The table lists the ionisation energy, electron affinity, mean nearest-neighbour distance and minimum direct gap of 9 films that contain aluminium, as calculated with PBEsol in VASP.

```
crystal	crystal structure	film	ionisation energy (eV)	electron affinity (eV)	mean nearest-neighbour distance (Å)	minimum direct gap (eV)
AlGaInAs3(100)	Imm2	10.3 Å	4.96	4.351	2.4795	0.9
AlSb(11-20)	wurtzite	13.0 Å	4.93	3.951	2.6519	1.1
Al2InSb3(100)	I-4m2	8.9 Å	4.76	4.120	2.6920	1.0
Al6SbAs5(10-10)	P31m	12.2 Å	5.27	3.959	2.4543	1.4
AlP(11-20)	wurtzite	11.6 Å	5.78	4.050	2.3374	1.7
MgAlInO4(11-20)	R3m	6.6 Å	5.91	3.996	1.9072	2.0
Al4Ga2Bi3Sb3(11-20)	–	9 Å, Bi at the surface	4.33	3.880	2.6702	1.0
AlBN2(11-20)	P3m1	4.3 Å	4.98	3.136	1.5747	1.9
AlAs(11-20)	wurtzite	12.0 Å	5.43	3.930	2.4358	1.6
```

The mean nearest-neighbour distance ranges from 1.5747 Å for AlBN2(11-20) to 2.6920 Å for Al2InSb3(100). Crystals with a larger minimum direct gap mostly have a smaller mean nearest-neighbour distance. One exception is given by Al2InSb3(100) and AlGaInAs3(100), with values of minimum direct gap of 1.0 eV and 0.9 eV and values of mean nearest-neighbour distance of 2.6920 Å and 2.4795 Å. Here the crystal with the larger minimum direct gap, Al2InSb3(100), has the larger mean nearest-neighbour distance.